For 8 films with (001) faces, the electron affinity, mean nearest-neighbour distance and band gap were calculated with PBEsol. The calculations were performed with VASP 6.6.1, and the results are collected in the table.

| crystal | crystal structure | film | electron affinity (eV) | mean nearest-neighbour distance (Å) | band gap (eV) |
|---|---|---|---|---|---|
| ZnF2(001) | – | 8 Å, Zn at the surface | 4.04 | 1.942 | 3.44 |
| HfO2(001) | P2_1/c | 10.4 Å | 3.37 | 2.004 | 3.75 |
| ZnS(001) | P4_2/mnm | 11.4 Å | 3.62 | 2.259 | 2.43 |
| MgSiO3(001) | C2/c | 9.8 Å | 3.18 | 1.687 | 3.01 |
| Zr3Se2O4(001) | – | 8 Å, Se at the surface | 5.09 | 2.172 | 0.77 |
| RbBr(001) | rock salt | 6.8 Å | 1.53 | 3.373 | 4.33 |
| SnO2(001) | – | 8 Å, Sn at the surface | 5.92 | 2.009 | 0.55 |
| LiScTe4(001) | P2_1/c | 10.4 Å | 4.47 | 2.794 | 0.49 |

The electron affinity is largest for SnO2(001) (5.92 eV) and smallest for RbBr(001) (1.53 eV). In general, a larger band gap is accompanied by a smaller electron affinity. One deviation from the trend is found when ZnF2(001) is compared with ZnS(001): with a larger band gap (3.44 eV against 2.43 eV), ZnF2(001) nevertheless has an electron affinity that is larger (4.04 eV against 3.62 eV).